## Crystals of space group Pm: volume per atom and Debye temperature

For 10 crystals of space group Pm, volume per atom and Debye temperature were calculated with PET-OMat-S+D3(BJ) in UPET 0.3.1 and are tabulated below.

| crystal | volume per atom (Å³) | elastic Debye temperature (K) |
|---|---|---|
| Bi5As3Te6 | 30.526 | 162.8 |
| Mg3Cd3Te4S2 | 30.130 | 181.6 |
| In4SbAsP2 | 28.598 | 237.8 |
| AlInSbAs | 28.625 | 248.3 |
| In8As5P3 | 27.422 | 249.4 |
| Ga4SbAsP2 | 22.940 | 327.5 |
| Al3InSbAsP2 | 24.199 | 340.1 |
| Al4SbAsP2 | 22.915 | 382.5 |
| Y3Al3Sb2N8 | 14.031 | 393.1 |
| TaNbAs2O10 | 11.691 | 499.8 |

Extremes of Debye temperature: TaNbAs2O10 at 499.8 K and Bi5As3Te6 at 162.8 K. Crystals with a higher Debye temperature mostly have a smaller volume per atom. The trend does not hold for AlInSbAs and In4SbAsP2: with a higher Debye temperature (248.3 K against 237.8 K), AlInSbAs has a larger volume per atom (28.625 Å³ against 28.598 Å³). Down the group, the Debye temperature falls at each step: Al4SbAsP2 382.5 K, Ga4SbAsP2 327.5 K, In4SbAsP2 237.8 K.